# A table of crystals of space group I-4m2 that contain oxygen with their elastic constant C13 and lattice parameter a

The table below listed the elastic constant C13 and lattice parameter a of 9 crystals of space group I-4m2 that contain oxygen, all calculated with r2SCAN in VASP.

| crystal | C13 (GPa) | a (Å) |
|---|---|---|
| Ti2SiGeO8 | 177.54 | 6.317 |
| Hf2SiGeO8 | 154.09 | 6.607 |
| ZrHfSiGeO8 | 151.48 | 6.642 |
| Zr2SiGeO8 | 149.58 | 6.675 |
| ZrSiGeSnO8 | 146.99 | 6.639 |
| SiGeSn2O8 | 146.22 | 6.525 |
| LaNbSi2O8 | 126.09 | 6.889 |
| LaNbGe2O8 | 120.85 | 6.996 |
| LaNbSiGeO8 | 113.95 | 6.965 |

When the crystals were compared by elastic constant C13 and by lattice parameter a, a higher elastic constant C13 was mostly matched by a smaller lattice parameter a. For ZrHfSiGeO8 compared with SiGeSn2O8, the tendency was reversed. The elastic constant C13 was 151.48 GPa against 146.22 GPa, while the lattice parameter a was 6.642 Å against 6.525 Å, so ZrHfSiGeO8 had the higher elastic constant C13 and still the larger lattice parameter a. It should be kept in mind that calculations like these do not show whether all of these crystals can be made. Some exist only on paper.